For each of 15 crystals that contain carbon, the static permittivity and longitudinal speed of sound were calculated using PBEsol as implemented in VASP 6.6.1, and the results are collected in the following table.

| crystal | static relative permittivity | longitudinal speed of sound (km/s) |
|---|---|---|
| Si5CN8 (F-43m) | 16.9 | 12.2 |
| SiC (wurtzite) | 10.6 | 12.1 |
| Si5SnC6 (P31m) | 11.3 | 10.1 |
| CO2 (P4_32_12) | 7.1 | 9.9 |
| TiCO4 (F-43m) | 7.8 | 9.4 |
| Si7PbC8 (F-43m) | 11.7 | 9.3 |
| Si4PbC5 (I-4) | 12.6 | 8.5 |
| MgCO3 (R-3c) | 6.7 | 8.2 |
| HfSi4C5 (I-4) | 13.7 | 8.2 |
| GeC (wurtzite) | 11.0 | 8.1 |
| HfSiC2 (P3m1) | 18.0 | 5.9 |
| MgCd2C3N6 (C2/m) | 10.9 | 5.7 |
| CdCO3 (R-3c) | 10.1 | 5.5 |
| KSrCO3F (P-6m2) | 13.2 | 5.1 |
| KTeCN (Pbcm) | 7.6 | 2.7 |

The longitudinal speed of sound and the static permittivity do not appear to be correlated in any obvious way for these crystals. With a longitudinal speed of sound of 12.2 km/s for Si5CN8 and 12.1 km/s for SiC, the two crystals are almost equal in this respect, but the static permittivity is 16.9 for Si5CN8 and 10.6 for SiC. Averaged over the 7 crystals that contain silicon, the static permittivity is 13.5. For the other crystals the average is 9.3.